### Mean nearest-neighbour distance and density for crystals that contain gold

We calculated the mean nearest-neighbour distance and density of 10 crystals that contain gold. The method was SevenNet-l3i5, and the program was SevenNet 0.13.0. The results are in the table. Unlike the other columns, the mean atomic mass was not computed. It was derived from the formula.

```
crystal       structure  mean nearest-neighbour distance (Å)  density (g/cm³)  mean atomic mass (u)
Au5As               R32                               2.9423             15.9                 176.6
Hf2In3Au3          Amm2                               2.9406             13.3                 161.5
AgAuSn8            C222                               2.9168              7.9                 125.5
AgAu2Pd           P-6m2                               2.8760             14.5                 152.1
LiAuSn         P6_3/mmc                               2.8541              8.9                 107.5
AuPd             P4/nmm                               2.8250             15.1                 151.7
ScAuSn     half-Heusler                               2.8237              8.6                 120.2
AlCuAu2           I-4m2                               2.7426             12.7                 121.1
Zn2CuAu         Heusler                               2.6774             11.0                  97.8
Ni2AuSn            Ama2                               2.6277             11.8                 108.3
```

Au5As had the largest mean nearest-neighbour distance in the table, 2.9423 Å. Ni2AuSn had the smallest, 2.6277 Å. We saw a tendency in the table. Where the mean atomic mass was higher, the mean nearest-neighbour distance was mostly larger too. The tendency failed for AlCuAu2 and LiAuSn. AlCuAu2 had a higher mean atomic mass (121.1 u against 107.5 u). But its mean nearest-neighbour distance of 2.7426 Å was smaller than the 2.8541 Å of LiAuSn.